We calculated the gap between filled and empty levels, maximum shift of a host atom and outward shift of the neighbours of 12 tellurium vacancies with rev-vdW-DF2, using VASP. The results are collected in the table.

| crystal | crystal structure | defect | gap between filled and empty levels (eV) | max. shift of a host atom (Å) | mean outward shift of neighbours (Å) |
|---|---|---|---|---|---|
| Y2Ge2Te5 | P-3m1 | Te vacancy (next to 3 Ge and 3 Y), cell of 35 atoms | 0.697 | 0.60 | -0.234 |
| W4Te3Se5 | Pm | Te vacancy (site 2 of 3), cell of 23 atoms | 0.421 | 0.14 | -0.116 |
| WMoTe3Se | P3m1 | Te vacancy (site 2 of 3), cell of 23 atoms | 0.198 | 0.11 | -0.088 |
| Mo2Te3S | P3m1 | Te vacancy (site 2 of 3), cell of 23 atoms | 0.164 | 0.12 | -0.091 |
| WMoTe3S | P3m1 | Te vacancy (site 2 of 3), cell of 23 atoms | 0.163 | 0.12 | -0.094 |
| GeSb4Te7 | P-3m1 | Te vacancy (site 2 of 4), cell of 35 atoms | 0.141 | 0.20 | -0.190 |
| WMo3Te8 | Imm2 | Te vacancy (site 3 of 4), cell of 23 atoms | 0.140 | 0.10 | -0.080 |
| W2Mo2Te5Se3 | P3m1 | Te vacancy (site 1 of 5), cell of 35 atoms | 0.062 | 0.06 | -0.016 |
| W2Mo2Te7S | Pm | Te vacancy (site 6 of 7), cell of 23 atoms | 0.000 | 0.12 | -0.084 |
| Ge2Sb2Te5 | P-3m1 | Te vacancy (next to 3 Ge and 3 Sb), cell of 35 atoms | 0.000 | 0.22 | -0.068 |
| Mo2Te3Se | P-3m1 | Te vacancy (site 2 of 3), cell of 35 atoms | 0.000 | 0.18 | 0.110 |
| Mo4Te7S | P3m1 | Te vacancy (site 3 of 7), cell of 35 atoms | 0.000 | 0.23 | 0.140 |

The largest maximum shift of a host atom in the table was found for the Te vacancy in Y2Ge2Te5, at 0.60 Å. The smallest maximum shift of a host atom was that of the Te vacancy in W2Mo2Te5Se3, at 0.06 Å. The maximum shift of a host atom did not follow the outward shift of the neighbours in any clear way here. For the 3 crystals that contain germanium, the mean maximum shift of a host atom came to 0.34 Å, compared with 0.13 Å for the others.